Computed lattice parameter c, minimum direct gap and lattice parameter b of crystals of space group Imm2 that contain phosphorus

For 6 crystals of space group Imm2 that contain phosphorus, I calculated the lattice parameter c, minimum direct gap and lattice parameter b with HSE06, using VASP. The values are collected below.

| crystal | c (Å) | minimum direct gap (eV) | b (Å) |
|---|---|---|---|
| Ga2BP3 | 5.21 | 1.9 | 10.8835 |
| Al2BP3 | 5.25 | 1.9 | 10.9418 |
| Ga2BAs2P | 5.36 | 1.4 | 11.2407 |
| In2BP3 | 5.59 | 1.3 | 11.4679 |
| Al2GaP3 | 5.47 | 2.6 | 11.5999 |
| AlGa2As2P | 5.60 | 2.2 | 11.8902 |

There is a general tendency for the lattice parameter b to be larger in crystals whose lattice parameter c is larger, with some departures. This does not hold for In2BP3 and Al2GaP3. Although the lattice parameter c of In2BP3 is larger (5.59 Å compared with 5.47 Å), its lattice parameter b is smaller (11.4679 Å compared with 11.5999 Å). Going down the group in the series Al2BP3 5.25 Å, Ga2BP3 5.21 Å, In2BP3 5.59 Å, the lattice parameter c does not change in one direction. Ga2BP3 shows the smallest lattice parameter c (5.21 Å), and AlGa2As2P the largest (5.60 Å).